# Calculated density of states near the Fermi level and work function for films with (100) faces

This table holds the density of states near the Fermi level and work function of 11 films with (100) faces. The numbers come from vdW-DF-C09 calculations run in SIESTA 5.4.2. The crystal structures were relaxed beforehand with another method, PBEsol.

```
crystal       crystal structure                    film  DOS within 0.2 eV of the Fermi level (states/eV per atom)  work function (eV)
LaFeSi(100)              P4/nmm                  10.1 Å                                                       1.26               2.922
TiSi2(100)                 Fddd                   9.5 Å                                                       0.55               3.801
ZrCuSn2(100)             P4/nmm                   8.3 Å                                                       0.73               4.131
NbNi3(100)               I4/mmm                   5.4 Å                                                       1.14               4.272
ZrHfAs4(100)             Pmn2_1                   5.5 Å                                                       0.43               4.514
TaCrO4(100)                Cmmm                   9.7 Å                                                       0.41               4.858
WP(100)                    Pnma                  11.4 Å                                                       0.46               4.957
NiCu(100)                  C2/m                  12.1 Å                                                       1.13               5.168
Pd2Pt3(100)                C2/m                   8.0 Å                                                       1.71               5.335
Cu3Se2(100)             P-42_1m                  12.5 Å                                                       0.69               5.553
TiIrO4(100)                   –  10 Å, O at the surface                                                       0.60               5.923
```

Of all crystals in the table, Pd2Pt3(100) has the highest density of states near the Fermi level (1.71 states/eV per atom). TaCrO4(100) has the lowest density of states near the Fermi level (0.41 states/eV per atom). Knowing the density of states near the Fermi level of a crystal in this table does not help you guess its work function.